This table holds maximum gap near the Fermi level, change in volume per atom and maximum atomic spin moment of 16 titanium-doped crystals. Each value is a PBEsol result from VASP 6.6.1.

```
crystal	crystal structure	defect	max. gap near the Fermi level (eV)	change in volume (%)	max. spin moment of an atom (μB)
LuPO4	I4_1/amd	Ti-doped, cell of 36 atoms	2.9	-1.779	0.89
AlAgS2	I-42d	Ti-doped, cell of 32 atoms	1.5	0.631	0.79
NaLiNb2O6	R3	Ti-doped, cell of 40 atoms	3.9	-0.778	0.15
La2ScAlO6	R-3	Ti-doped, cell of 40 atoms	3.7	-0.876	0.69
ZnSnBi2O6	R3	Ti-doped, cell of 40 atoms	2.5	-2.155	0.71
Al3GaO6	R3	Ti-doped, cell of 40 atoms	4.2	0.675	0.86
AlInAs2	Cm	Ti-doped, cell of 24 atoms	0.8	-1.133	0.72
ScFeBi2O6	R3	Ti-doped, cell of 30 atoms	0.8	-2.887	3.92
YSc3O6	R3	Ti-doped, cell of 40 atoms	3.6	-0.802	0.70
AlGa4InP6	P3m1	Ti-doped, cell of 36 atoms	0.5	0.636	0.66
GaInAs2	P-4m2	Ti-doped, cell of 32 atoms	0.3	0.378	0.70
La2O3	P-3m1	Ti-doped, cell of 45 atoms	3.4	-0.378	0.51
Al3GaAs2P2	Cm	Ti-doped, cell of 32 atoms	1.0	0.547	0.72
GaInP2	R3m	Ti-doped, cell of 28 atoms	1.0	-1.127	0.63
LiV2O5	Pnma	Ti-doped, cell of 32 atoms	1.9	0.249	0.81
Ga2InAs3	I-4m2	Ti-doped, cell of 30 atoms	0.6	-1.121	0.69
```

0.675 % for Ti-doped Al3GaO6 is the largest change in volume per atom listed. The smallest is -2.887 %, for Ti-doped ScFeBi2O6. Here the change in volume per atom varies without a clear connection to the maximum atomic spin moment. Compare Ti-doped GaInAs2 (maximum atomic spin moment 0.70 μB, change in volume per atom 0.378 %) with Ti-doped Ga2InAs3 (maximum atomic spin moment 0.69 μB, change in volume per atom -1.121 %). Close in the first, clearly apart in the second.